Computed density, minimum direct gap and effective electron mass for crystals that contain tantalum

The density, minimum direct gap and effective electron mass of 11 crystals that contain tantalum were calculated with PBE in VASP, and the results are collected in the following table.

| crystal | density (g/cm³) | minimum direct gap (eV) | electron mass (mₑ) |
|---|---|---|---|
| Na2TaSbO6 (R-3) | 6.130 | 2.90 | 0.46 |
| NaLiTa2O6 (Cmmm) | 6.782 | 2.79 | 0.44 |
| Ba2TaAsO6 (Fm-3m) | 7.132 | 2.37 | 0.63 |
| Ba2TaSbO6 (R-3) | 7.088 | 1.88 | 0.48 |
| Ta3SbO10 (Pmm2) | 7.643 | 1.55 | 0.60 |
| TaHO2 (P4/mmm) | 6.168 | 1.52 | 0.48 |
| Li2TaAsO6 (P4/m) | 5.776 | 1.52 | 0.33 |
| TaNbAg2O6 (C2) | 5.818 | 1.52 | 0.74 |
| TaNbO5 (I4mm) | 4.374 | 1.32 | 0.40 |
| YTaPb2S6 (C2/m) | 5.904 | 0.81 | 0.46 |
| Ta2S5 (Pbam) | 4.510 | 0.57 | 0.39 |

No crystal in the table exceeds the density of Ta3SbO10 (7.643 g/cm³), and none falls below that of TaNbO5 (4.374 g/cm³). A larger minimum direct gap is, for most entries, accompanied by a higher density. One exception concerns Na2TaSbO6 and Ta3SbO10. The minimum direct gap is larger for Na2TaSbO6 (2.90 eV) than for Ta3SbO10 (1.55 eV), whereas the density is lower for Na2TaSbO6 (6.130 g/cm³) than for Ta3SbO10 (7.643 g/cm³).

PBE usually gives volumes slightly larger than measured, and therefore densities that are slightly too low.